**Table of defect formation energy, maximum gap near the Fermi level and maximum shift of a host atom, yttrium interstitials**

This table holds calculated defect formation energy, maximum gap near the Fermi level and maximum shift of a host atom for 7 yttrium interstitials. The calculations used PBEsol as implemented in VASP 6.6.1.

```json
[
  {"crystal": "Y2O3", "crystal structure": "P-3m1", "defect": "Y interstitial, cell of 31 atoms", "defect formation energy (eV)": 5.386, "max. gap near the Fermi level (eV)": 3.239, "max. shift of a host atom (Å)": 0.29},
  {"crystal": "YGaN2", "crystal structure": "P-4m2", "defect": "Y interstitial, cell of 33 atoms", "defect formation energy (eV)": 0.187, "max. gap near the Fermi level (eV)": 0.740, "max. shift of a host atom (Å)": 1.09},
  {"crystal": "Y2Sc3N5", "crystal structure": "R-3m", "defect": "Y interstitial, cell of 31 atoms", "defect formation energy (eV)": 7.570, "max. gap near the Fermi level (eV)": 0.310, "max. shift of a host atom (Å)": 0.51},
  {"crystal": "NaLiY2Se4", "crystal structure": "C2/m", "defect": "Y interstitial, cell of 33 atoms", "defect formation energy (eV)": -0.654, "max. gap near the Fermi level (eV)": 1.424, "max. shift of a host atom (Å)": 3.61},
  {"crystal": "Y2Si2O7", "crystal structure": "C2/m", "defect": "Y interstitial, cell of 34 atoms", "defect formation energy (eV)": 3.839, "max. gap near the Fermi level (eV)": 3.893, "max. shift of a host atom (Å)": 0.68},
  {"crystal": "LaYNb2O8", "crystal structure": "C2", "defect": "Y interstitial, cell of 25 atoms", "defect formation energy (eV)": 2.125, "max. gap near the Fermi level (eV)": 2.437, "max. shift of a host atom (Å)": 0.38},
  {"crystal": "LiYS2", "crystal structure": "R-3m", "defect": "Y interstitial, cell of 29 atoms", "defect formation energy (eV)": -0.858, "max. gap near the Fermi level (eV)": 1.510, "max. shift of a host atom (Å)": 3.38}
]
```

The Y interstitial in LiYS2 sits at the bottom in defect formation energy with -0.858 eV. The Y interstitial in Y2Sc3N5 sits at the top with 7.570 eV. In most cases, the defect formation energy is lower where the maximum shift of a host atom is larger. The Y interstitial in Y2Sc3N5 has a larger maximum shift of a host atom than the Y interstitial in Y2O3 (0.51 Å against 0.29 Å). Its defect formation energy is nevertheless higher: 7.570 eV against 5.386 eV. All defects are taken as neutral, with energies for atoms exchanged with the pure elements.